Crystals that contain potassium: minimum direct gap and static permittivity

The table below lists minimum direct gap and static permittivity for 18 crystals that contain potassium. All values were calculated with PBEsol in the unnamed plane-wave code.

```
crystal,structure,minimum direct gap (eV),static relative permittivity
K2GaInS4,I-4,2.179,10.5
KClO3,R3m,5.001,5.8
KMgScN2,P-4m2,2.411,12.4
Rb2KNb3O9,P3m1,2.557,31.0
K2Al2Sb2O7,P-3m1,3.582,8.4
KMg2GaS4,I-42m,2.604,8.4
K2Na3Br5,I4/mmm,3.993,8.4
K4BrCl3,R-3m,4.546,5.3
RbKAl2F8,Cmmm,7.137,9.0
K2NaAlF6,Fm-3m,7.032,7.4
KLaZnH6,P3m1,1.498,25.1
K2TaSbO6,Fm-3m,2.673,20.3
RbKNb2O6,R3m,2.298,33.8
KNaNb2O6,R3m,2.216,60.6
K2Na3Cl5,I4/mmm,4.815,8.6
KClO3,P2_1/m,5.394,5.3
K2TiF6,P-3m1,5.022,9.9
ThK2F6,P-62m,6.645,9.0
```

In most cases, a larger minimum direct gap goes with a lower static permittivity. Compare RbKAl2F8 and K4BrCl3. Minimum direct gap: 7.137 eV and 4.546 eV. Static permittivity: 9.0 and 5.3. So RbKAl2F8 has the larger minimum direct gap but the higher static permittivity. Compare also K2TiF6 with K2Al2Sb2O7. The minimum direct gap is larger for K2TiF6 (5.022 eV) than for K2Al2Sb2O7 (3.582 eV). The static permittivity does not follow. It is higher for K2TiF6 (9.9) than for K2Al2Sb2O7 (8.4). For crystals that contain fluorine (4 of them), the average minimum direct gap is 6.459 eV. For the others it is 3.269 eV. With 2.179 eV and 2.216 eV, K2GaInS4 and KNaNb2O6 match in minimum direct gap. In static permittivity they differ, at 10.5 and 60.6. RbKAl2F8 has the largest minimum direct gap in the table, at 7.137 eV. KLaZnH6 has the smallest, at 1.498 eV.